# Density of states near the Fermi level and net spin moment per atom in a set of crystals of two elements

The following table covers 17 crystals of two elements. Their density of states near the Fermi level and net spin moment per atom are not measured values but results of WC calculations that I carried out with Elk. The structures used here had previously been relaxed with PBEsol. I obtained the mean atomic mass from the formula, not from the calculations.

```
crystal	structure	mean atomic mass (u)	DOS within 0.2 eV of the Fermi level (states/eV per atom)	net moment per atom (μB)
FeCo	CsCl type	57	0.8	2.2
Fe2Ni	antifluorite	57	1.1	2.1
FeO	rock salt	36	0.7	2.0
MnCo	CsCl type	57	0.9	2.0
TbTe2	P4/nmm	138	2.4	1.9
Fe3Au	Cu3Au type	91	0.9	1.9
Fe3Ag	Cu3Au type	69	1.0	1.9
ZnFe3	Cu3Au type	58	1.0	1.6
FePd	P4/mmm	81	0.6	1.6
LiFe3	Cu3Au type	44	0.7	1.4
Co3Pt	Cu3Au type	93	1.2	1.4
CoPt	CsCl type	127	1.7	1.1
MnAl2	fluorite	36	0.8	0.9
ErGa3	Cu3Au type	94	2.2	0.6
MnZn3	Cu3Au type	63	0.6	0.6
CoSi	CsCl type	44	0.9	0.2
MnTe	NiAs type	91	0.4	0.0
```

- At 2.2 μB, the net spin moment per atom of FeCo is the largest in the set. The smallest net spin moment per atom belongs to MnTe, with 0.0 μB.
- No clear trend links the net spin moments per atom in the table to the mean atomic masses.
- The mean net spin moment per atom is 1.8 μB for the 8 crystals that contain iron and 1.0 μB for the others.